Below are the maximum zone-centre phonon frequency without LO shift, minimum optical phonon frequency and density of 12 crystals of space group P4/nmm, each calculated with LDA using CP2K.

```
crystal  max. phonon at Γ, no LO shift (cm⁻¹)  min. optical phonon at Γ (cm⁻¹)  density (g/cm³)
CuBiSeO                                   431                             49.5             9.10
PbSO                                      536                           -154.6             8.52
SnPbTe2                                   104                            -36.0             7.70
SnPbSe2                                   133                             19.6             7.65
LaZnSb2                                   159                             56.2             7.45
CaMnPb                                    198                             53.8             7.00
Sb2Se2O                                   416                            -55.8             6.44
SnSe                                      134                             51.8             6.32
As2Se2O                                   439                           -162.2             5.96
P2Se2O                                    470                           -367.8             4.87
CaMnZn                                    222                            107.8             4.55
TiSi                                      306                            -87.2             4.36
```

I find no clear link between the density and the minimum optical phonon frequency for these crystals. Averaged over the 4 crystals that contain lead, the density is 7.72 g/cm³, against 6.13 g/cm³ for the rest. Down the group, the density grows step by step: P2Se2O 4.87 g/cm³, As2Se2O 5.96 g/cm³, Sb2Se2O 6.44 g/cm³. I report imaginary phonon frequencies with a minus sign. A structure that has one is not stable in the form shown.